A table of calculated surface energy, minimum direct gap and mean nearest-neighbour distance for films that contain antimony

Using GPAW and PBE, we determined the surface energy, minimum direct gap and mean nearest-neighbour distance of 16 films that contain antimony. The table summarizes these results.

```
crystal             crystal structure    film  surface energy (J/m²)  minimum direct gap (eV)  mean nearest-neighbour distance (Å)
B2SbAs(11-20)                    P3m1   7.1 Å                    0.9                      1.1                               2.0821
B2SbP(11-20)                     P3m1   6.9 Å                    0.8                      0.9                               1.9913
Ga3SbAs2(010)                    Imm2  18.8 Å                    0.6                      0.4                               2.5262
Al3Ga2SbAs4(11-20)                R3m   8.3 Å                    0.6                      1.3                               2.4921
Al2SbAs(11-20)                    R3m   8.5 Å                    0.5                      1.3                               2.5213
Li3Sb(110)                      Fm-3m   9.3 Å                    0.5                      0.9                               2.7177
Ga5Sb2As3(010)                     Cm   6.3 Å                    0.5                      0.6                               2.5298
AlGa2SbAs2(11-20)                P3m1   8.3 Å                    0.5                      1.2                               2.5103
AlGa2Sb3(100)                   I-4m2   6.6 Å                    0.5                      0.5                               2.6846
BaCdSbF(100)                   P4/nmm   7.0 Å                    0.5                      0.5                               2.7180
Al2Ga2InSb5(100)                 Imm2   8.9 Å                    0.5                      0.8                               2.6954
GaIn2SbAs2(100)                  Imm2   8.8 Å                    0.4                      0.9                               2.5853
Ga3Sb2As(11-20)                  P3m1   8.6 Å                    0.4                      0.8                               2.5799
InAlSb2(11-20)                   P3m1   4.5 Å                    0.3                      1.5                               2.6902
In2SbAs(11-20)                   P3m1   4.5 Å                    0.3                      1.6                               2.6713
CuSbSe2(010)                     Pnma  10.1 Å                    0.2                      0.8                               2.4391
```

The largest minimum direct gap in the table was found for In2SbAs(11-20), at 1.6 eV, and the smallest for Ga3SbAs2(010), at 0.4 eV. The values gave no indication of a clear link between the mean nearest-neighbour distance and the minimum direct gap. The minimum direct gap of Ga5Sb2As3(010) (0.6 eV) and that of AlGa2SbAs2(11-20) (1.2 eV) differed clearly, although their mean nearest-neighbour distance was nearly the same, at 2.5298 Å and 2.5103 Å.